## Computed volume per atom and bulk modulus for crystals of space group Fm-3m that contain tungsten

The table below gives volume per atom and bulk modulus for 7 crystals of space group Fm-3m that contain tungsten. All values were obtained from SevenNet-l3i5 calculations carried out in SevenNet.

```
crystal   volume per atom (Å³)  bulk modulus (GPa)
Fe3W                    12.608              240.16
Ba2ZnWO6                14.073              122.43
FeW3                    15.276              254.06
NbW3                    16.698              306.07
K2WCl6                  28.363               11.18
Rb2WCl6                 30.178               10.83
Cs2WCl6                 32.900                9.67
```

In general, the bulk modulus is lower where the volume per atom is larger, with some exceptions. Compared with Fe3W, NbW3 has a larger volume per atom (16.698 Å³ versus 12.608 Å³) but a bulk modulus that is higher (306.07 GPa versus 240.16 GPa), contrary to the general tendency. The bulk modulus falls steadily through the series K2WCl6 11.18 GPa, Rb2WCl6 10.83 GPa, Cs2WCl6 9.67 GPa, in which one element moves down its group.